The table gives calculated values of the band gaps for 13 crystals of space group Cmcm. The calculations were done in VASP 6.6.1 with PBE0. The crystal structures used here had been relaxed beforehand with a different method, PBEsol. Unlike the other columns, the mean atomic mass was not calculated in the runs but simply worked out from the formula.

<table>
<tr><th>crystal</th><th>band gap (eV)</th><th>mean atomic mass (u)</th></tr>
<tr><td>Hf3N2O3</td><td>5.356</td><td>76.4</td></tr>
<tr><td>CsCuO</td><td>3.017</td><td>70.8</td></tr>
<tr><td>CuAgO</td><td>2.742</td><td>62.5</td></tr>
<tr><td>Zr3N2O3</td><td>4.889</td><td>43.7</td></tr>
<tr><td>Rb2FeO4</td><td>3.987</td><td>41.5</td></tr>
<tr><td>VInO4</td><td>5.413</td><td>38.3</td></tr>
<tr><td>LiCuO</td><td>2.825</td><td>28.8</td></tr>
<tr><td>K2FeO4</td><td>3.902</td><td>28.3</td></tr>
<tr><td>Ti3N2O3</td><td>3.482</td><td>27.5</td></tr>
<tr><td>Na2FeO4</td><td>3.551</td><td>23.7</td></tr>
<tr><td>Na2CrO4</td><td>4.960</td><td>23.1</td></tr>
<tr><td>NaLiCrO4</td><td>4.832</td><td>20.8</td></tr>
<tr><td>Li2CrO4</td><td>4.549</td><td>18.6</td></tr>
</table>

VInO4 has the largest band gap in the table (5.413 eV), while the smallest band gap belongs to CuAgO (2.742 eV). For this set of crystals, the band gap does not follow the mean atomic mass in any obvious way.

The series Ti3N2O3 3.482 eV, Zr3N2O3 4.889 eV, Hf3N2O3 5.356 eV changes only one element, which moves down a group of the periodic table. The band gap increases at each step. The mean band gap is 2.861 eV for the 3 crystals that contain copper and 4.492 eV for the others. LiCuO and K2FeO4 are almost equal in mean atomic mass, at 28.8 u and 28.3 u, yet they differ clearly in band gap, which is 2.825 eV for LiCuO and 3.902 eV for K2FeO4.